We look at the band gaps of 10 crystals of space group Cm that contain germanium. The numbers are calculated, not measured. The method is LDA (VWN), and the program is FLEUR. Before these calculations, all structures had been relaxed with PBEsol. The column for mean atomic mass comes from the chemical formula alone.

| crystal | mean atomic mass (u) | band gap (eV) |
|---|---|---|
| W3Si5Ge | 84.95 | 0.000 |
| WMo2Si5Ge | 65.42 | 0.000 |
| W2MoSi5Ge | 75.19 | 0.000 |
| Co3RuSi2Ge2 | 59.91 | 0.000 |
| Mo3Si5Ge | 55.66 | 0.000 |
| Si9Ge2Sn | 43.06 | 0.321 |
| Ge2TeS | 76.23 | 0.450 |
| CsGeI2Br | 107.85 | 0.706 |
| RbGeI2Br | 98.36 | 0.756 |
| TlGeI2Br | 122.14 | 0.830 |

Split the table into two groups. The 3 crystals that contain bromine average 0.764 eV in band gap. The rest average 0.110 eV. A larger band gap usually means a higher mean atomic mass in this table. The link is a tendency, not an exact one. An exception appears with Si9Ge2Sn and W3Si5Ge. Of the two, Si9Ge2Sn has the larger band gap: 0.321 eV versus 0.000 eV. Its mean atomic mass, however, is lower: 43.06 u versus 84.95 u.